**Values of band gaps obtained for crystals that contain lithium**

Calculations with PBEsol+SOC in GPAW gave the band gaps of 7 crystals that contain lithium, which are collected in the table below. Prior to these calculations, PBEsol had been used to relax the crystal structures. The mean atomic mass did not come from the calculations. It was obtained directly from the formula of each crystal.

```
crystal      structure  band gap (eV)  mean atomic mass (u)
Li3SbTe3S          R3m          0.292                 69.68
Li3VTe3S           R3m          0.608                 60.83
Li3NbTe3S          R3m          1.324                 66.07
SrLi4Se2I2      P4/mmm          1.931                 58.57
SrLi4Se2Br2     P4/mmm          2.532                 48.13
LiNbO3             R3m          2.639                 29.57
SrLi4Se2Cl2     P4/mmm          2.833                 38.25
```

On the whole, where the band gap was larger, the mean atomic mass was lower. This tendency did not hold for Li3NbTe3S and Li3VTe3S. Although Li3NbTe3S had the larger band gap (1.324 eV against 0.608 eV), its mean atomic mass of 66.07 u was higher than the 60.83 u of Li3VTe3S. The 3 crystals that contain sulfur had a mean band gap of 0.741 eV, compared with 2.484 eV for the others.